## A survey of density, net spin moment per atom and maximum zone-centre phonon frequency without LO shift in crystals of the CsCl type that contain cobalt

For 7 crystals of the CsCl type that contain cobalt, the density, net spin moment per atom and maximum zone-centre phonon frequency without LO shift were calculated with r2SCAN, using GPAW 26.7.0. The results are collected in the table that follows. The mean atomic mass is included for reference. It depends only on the formula and not on any calculation.

| crystal | density (g/cm³) | mean atomic mass (u) | net moment per atom (μB) | max. phonon at Γ, no LO shift (cm⁻¹) |
|---|---|---|---|---|
| CoSi | 6.80 | 44 | 0.4 | 293.9 |
| GaCo | 9.21 | 64 | 0.2 | 244.2 |
| ZrCo | 7.54 | 75 | 0.5 | 192.5 |
| VCo | 7.49 | 55 | 1.0 | 233.1 |
| MnCo | 8.20 | 57 | 2.0 | 277.1 |
| CoGe | 8.98 | 66 | 0.5 | 182.1 |
| AlCo | 6.30 | 43 | 0.1 | 350.6 |

The maximum zone-centre phonon frequency without LO shift ranges from 182.1 cm⁻¹ for CoGe to 350.6 cm⁻¹ for AlCo. Broadly speaking, maximum zone-centre phonon frequency without LO shift and mean atomic mass move in opposite directions in this table. The tendency does not hold everywhere. For GaCo, the maximum zone-centre phonon frequency without LO shift is 244.2 cm⁻¹, above the 233.1 cm⁻¹ of VCo, but the mean atomic mass of GaCo, 64 u, is higher than that of VCo, 55 u.